Crystals that contain iron and their calculated net spin moments per atom

For 11 crystals that contain iron, I calculated the net spin moments per atom with revTPSS, using VASP. The values are collected below. Structural relaxation was carried out separately, with PBEsol, prior to these calculations. For clarity, the mean atomic mass is derived from the formula and is not a calculated result.

| crystal | structure | mean atomic mass (u) | net moment per atom (μB) |
|---|---|---|---|
| Fe2NiPt2 | I4mm | 112.1 | 1.373 |
| FeCo2Pd2 | R3m | 77.3 | 1.368 |
| Fe2NiRu2 | I4mm | 74.5 | 1.061 |
| FeCoPd | P3m1 | 73.7 | 1.604 |
| Fe3Cu3Se4 | Cm | 67.4 | 0.722 |
| MnAl4FeMo6 | I4mm | 66.2 | 0.071 |
| MnFe2Ni9 | Cmmm | 57.9 | 1.247 |
| VFe2 | CdI2 type | 54.2 | 0.705 |
| FeSbO3 | R3c | 45.1 | 0.000 |
| LaFe3B4O12 | R32 | 27.1 | 0.750 |
| Na2FeO3 | Cmc2_1 | 25.0 | 0.000 |

For the 3 crystals that contain oxygen, the net spin moment per atom averages 0.250 μB. The remaining crystals average 1.019 μB. On the whole, the mean atomic mass follows the net spin moment per atom: where the net spin moment per atom is larger, the mean atomic mass is usually higher too. This does not hold for LaFe3B4O12 and MnAl4FeMo6. Although the net spin moment per atom of LaFe3B4O12 is larger (0.750 μB compared with 0.071 μB), its mean atomic mass is lower (27.1 u compared with 66.2 u).